# Table of volume per atom and minimum direct gap for crystals of three elements

This table holds the volume per atom and minimum direct gap that I calculated for 9 crystals of three elements. The calculations were done with PBE+D4 in the unnamed code.

| crystal | volume per atom (Å³) | minimum direct gap (eV) |
|---|---|---|
| MgZn2O3 (P-3m1) | 9.7 | 1.870 |
| AlB3N4 (Imm2) | 10.2 | 2.772 |
| Ga2AsP (P-4m2) | 21.3 | 1.128 |
| Al2AsP (P-4m2) | 21.4 | 1.428 |
| KLiSe (P4/nmm) | 24.1 | 2.668 |
| Zn2TeSe (R3m) | 25.4 | 0.575 |
| Ga2TeSe (R3m) | 26.8 | 0.265 |
| Al2TeSe (R3m) | 27.4 | 1.257 |
| Cd2TeSe (R3m) | 31.5 | 0.232 |

Crystals with a larger volume per atom mostly have a smaller minimum direct gap. An exception is KLiSe: its volume per atom (24.1 Å³) is larger than that of Ga2AsP (21.3 Å³), yet its minimum direct gap (2.668 eV) is larger than that of Ga2AsP (1.128 eV). Likewise, Al2TeSe does not follow the tendency when compared with Zn2TeSe. With 27.4 Å³ it has the larger volume per atom (against 25.4 Å³ for Zn2TeSe), while its minimum direct gap is larger than that of Zn2TeSe, at 1.257 eV versus 0.575 eV. Averaged over the 4 crystals that contain tellurium, the minimum direct gap is 0.582 eV, against 1.973 eV for the remaining ones.